Listed below are the effective electron mass and band gap of 6 crystals of space group P-3m1 that contain oxygen, as calculated with LDA using Quantum ESPRESSO. The column for the mean atomic mass contains no calculated results, since this quantity is determined by the formula.

| crystal | electron mass (mₑ) | band gap (eV) | mean atomic mass (u) |
|---|---|---|---|
| Mg2ZnO3 | 0.329 | 3.38 | 27.00 |
| Sr3ZrTi2O9 | 0.554 | 2.20 | 39.59 |
| Ba2SrTi3O9 | 0.539 | 1.80 | 43.32 |
| Sc2GaInO6 | 0.298 | 2.29 | 37.04 |
| BaSr2Ti3O9 | 0.530 | 1.82 | 40.01 |
| ScGa2InO6 | 0.322 | 2.37 | 39.52 |

- With 0.554 mₑ, Sr3ZrTi2O9 has the largest effective electron mass of all crystals in the table, whereas the effective electron mass of Sc2GaInO6 is smallest, at 0.298 mₑ.
- Where the mean atomic mass is higher, the effective electron mass is mostly larger too.
- This trend is not followed by Ba2SrTi3O9 and Sr3ZrTi2O9. For Ba2SrTi3O9, the mean atomic mass is 43.32 u and the effective electron mass is 0.539 mₑ, while for Sr3ZrTi2O9 they are 39.59 u and 0.554 mₑ. Thus the mean atomic mass of Ba2SrTi3O9 is higher, but its effective electron mass is smaller.